Calculated minimum direct gap and mean nearest-neighbour distance of single layers that contain selenium

Below are the minimum direct gap and mean nearest-neighbour distance of 9 single layers that contain selenium. The values come from r2SCAN+D3(BJ)-ATM calculations done in the unnamed code, not from measurement.

\begin{tabular}{lrr}
\hline
crystal & minimum direct gap (eV) & mean nearest-neighbour distance (Å) \\
\hline
HfTeSe & 1.0 & 2.7425 \\
InSbTe2Se & 1.0 & 2.8921 \\
BiSbTe2Se & 1.2 & 2.9741 \\
ScSbTe2Se & 1.3 & 2.8476 \\
Bi2Sb2Te3Se3 & 1.4 & 2.9033 \\
PtTeSe & 1.5 & 2.5900 \\
Ga2TeSe & 1.7 & 2.4973 \\
WSeS & 1.8 & 2.4500 \\
W2SeS3 & 1.9 & 2.4236 \\
\hline
\end{tabular}

In most cases, the crystal with the larger mean nearest-neighbour distance has the smaller minimum direct gap. An example that does not fit is Bi2Sb2Te3Se3, whose mean nearest-neighbour distance (2.9033 Å) is larger than that of HfTeSe (2.7425 Å), although its minimum direct gap (1.4 eV) is larger than that of HfTeSe (1.0 eV).